Calculated density of states near the Fermi level and outward shift of the neighbours for point defects in crystals that contain lead

The density of states near the Fermi level and outward shift of the neighbours of 16 point defects in crystals that contain lead, calculated at the r2SCAN level with VASP, are listed in the table.

```json
[
  {"crystal": "Ag5Pb2O6", "crystal structure": "P-31m", "defect": "Ag vacancy (6-fold site), cell of 25 atoms", "DOS within 0.4 eV of the Fermi level (states/eV per atom)": 0.07, "mean outward shift of neighbours (Å)": 0.1},
  {"crystal": "Na2CdPb", "crystal structure": "F-43m", "defect": "Pb-on-Cd antisite, cell of 32 atoms", "DOS within 0.4 eV of the Fermi level (states/eV per atom)": 0.20, "mean outward shift of neighbours (Å)": 0.1},
  {"crystal": "Si4GePb", "crystal structure": "P3m1", "defect": "Si vacancy (site 1 of 4), cell of 23 atoms", "DOS within 0.4 eV of the Fermi level (states/eV per atom)": 0.23, "mean outward shift of neighbours (Å)": -0.2},
  {"crystal": "Ge2PbC3", "crystal structure": "P3m1", "defect": "Ge vacancy (site 2 of 2), cell of 23 atoms", "DOS within 0.4 eV of the Fermi level (states/eV per atom)": 0.27, "mean outward shift of neighbours (Å)": 0.1},
  {"crystal": "CdSnPbTe3", "crystal structure": "P3m1", "defect": "Sn-on-Te antisite (next to 3 Pb and 3 Sn), cell of 24 atoms", "DOS within 0.4 eV of the Fermi level (states/eV per atom)": 0.29, "mean outward shift of neighbours (Å)": -0.1},
  {"crystal": "Li3Pb", "crystal structure": "Fm-3m", "defect": "Li vacancy (next to 8 Li), cell of 31 atoms", "DOS within 0.4 eV of the Fermi level (states/eV per atom)": 0.33, "mean outward shift of neighbours (Å)": -0.1},
  {"crystal": "LiPb", "crystal structure": "CsCl type", "defect": "Pb vacancy, cell of 31 atoms", "DOS within 0.4 eV of the Fermi level (states/eV per atom)": 0.34, "mean outward shift of neighbours (Å)": -0.2},
  {"crystal": "Na2Li4HgPb", "crystal structure": "P4/mmm", "defect": "Li-on-Hg antisite, cell of 32 atoms", "DOS within 0.4 eV of the Fermi level (states/eV per atom)": 0.36, "mean outward shift of neighbours (Å)": 0.1},
  {"crystal": "Mg2Pb", "crystal structure": "CdI2 type", "defect": "Mg-on-Pb antisite, cell of 27 atoms", "DOS within 0.4 eV of the Fermi level (states/eV per atom)": 0.39, "mean outward shift of neighbours (Å)": 0.0},
  {"crystal": "SrYPb6", "crystal structure": "Fm-3m", "defect": "Sr-on-Y antisite, cell of 32 atoms", "DOS within 0.4 eV of the Fermi level (states/eV per atom)": 0.41, "mean outward shift of neighbours (Å)": 0.1},
  {"crystal": "CaPdPb", "crystal structure": "P-62m", "defect": "Ca-on-Pd antisite (next to 6 Ca and 3 Pb), cell of 27 atoms", "DOS within 0.4 eV of the Fermi level (states/eV per atom)": 0.43, "mean outward shift of neighbours (Å)": 0.2},
  {"crystal": "Rh3Pb2Se2", "crystal structure": "R-3m", "defect": "Rh-on-Pb antisite (6-fold site), cell of 28 atoms", "DOS within 0.4 eV of the Fermi level (states/eV per atom)": 0.47, "mean outward shift of neighbours (Å)": 0.2},
  {"crystal": "Lu2Pd2Pb", "crystal structure": "P4/mbm", "defect": "Pd vacancy, cell of 29 atoms", "DOS within 0.4 eV of the Fermi level (states/eV per atom)": 0.49, "mean outward shift of neighbours (Å)": 0.0},
  {"crystal": "Y2Pd2Pb", "crystal structure": "P4/mbm", "defect": "Pd-on-Pb antisite, cell of 30 atoms", "DOS within 0.4 eV of the Fermi level (states/eV per atom)": 0.50, "mean outward shift of neighbours (Å)": -0.1},
  {"crystal": "ZnPd6Pb", "crystal structure": "P4/mmm", "defect": "Zn-on-Pd antisite (site 2 of 2), cell of 32 atoms", "DOS within 0.4 eV of the Fermi level (states/eV per atom)": 0.66, "mean outward shift of neighbours (Å)": 0.0},
  {"crystal": "Zr5CdPb3", "crystal structure": "P6_3/mcm", "defect": "Cd vacancy, cell of 35 atoms", "DOS within 0.4 eV of the Fermi level (states/eV per atom)": 0.74, "mean outward shift of neighbours (Å)": -0.1}
]
```

The highest density of states near the Fermi level is found for the Cd vacancy in Zr5CdPb3 (0.74 states/eV per atom), the lowest for the Ag vacancy in Ag5Pb2O6 (0.07 states/eV per atom). The outward shift of the neighbours and the density of states near the Fermi level of the listed crystals do not appear to be correlated in any clear way. Averaged over the 4 crystals that contain palladium, the density of states near the Fermi level amounts to 0.52 states/eV per atom. The average over the rest of the table is 0.34 states/eV per atom.